**Overview of band gap and mean nearest-neighbour distance in crystals of space group P4mm that contain oxygen**

The values of band gap and mean nearest-neighbour distance shown here for 12 crystals of space group P4mm that contain oxygen come from PBEsol calculations carried out in GPAW 26.7.0. The mean atomic mass depends only on the formula, so it is not an outcome of the calculations.

```
crystal	band gap (eV)	mean nearest-neighbour distance (Å)	mean atomic mass (u)
Sr2Cu2SeOF2	0.423	2.365	54.4
TaBi2SbO10	0.000	1.947	62.9
CrMoO6	0.000	1.706	30.5
Ba3HfTi2O9	1.782	2.160	55.3
RuSbO3	0.000	2.025	54.2
SrTi2SnO6	1.235	2.013	39.8
Ca2HfSnO6	3.275	2.096	47.3
Ba2HfTiO6	2.441	2.138	59.7
KTiO3	0.000	2.015	27.0
AlCuO2	0.000	1.935	30.6
SrZrO3	3.354	2.160	45.4
InCuO2	0.000	2.055	52.6
```

Of all the entries, Sr2Cu2SeOF2 comes out with the largest mean nearest-neighbour distance (2.365 Å) and CrMoO6 with the smallest mean nearest-neighbour distance (1.706 Å). On the whole, crystals with a larger mean nearest-neighbour distance also have a larger band gap, though the trend is not strict. Comparing Sr2Cu2SeOF2 and Ca2HfSnO6 shows an exception. The mean nearest-neighbour distance is larger for Sr2Cu2SeOF2 (2.365 Å) than for Ca2HfSnO6 (2.096 Å). The band gap, however, is smaller for Sr2Cu2SeOF2 (0.423 eV) than for Ca2HfSnO6 (3.275 eV). Measured band gaps are usually larger than those calculated with PBEsol.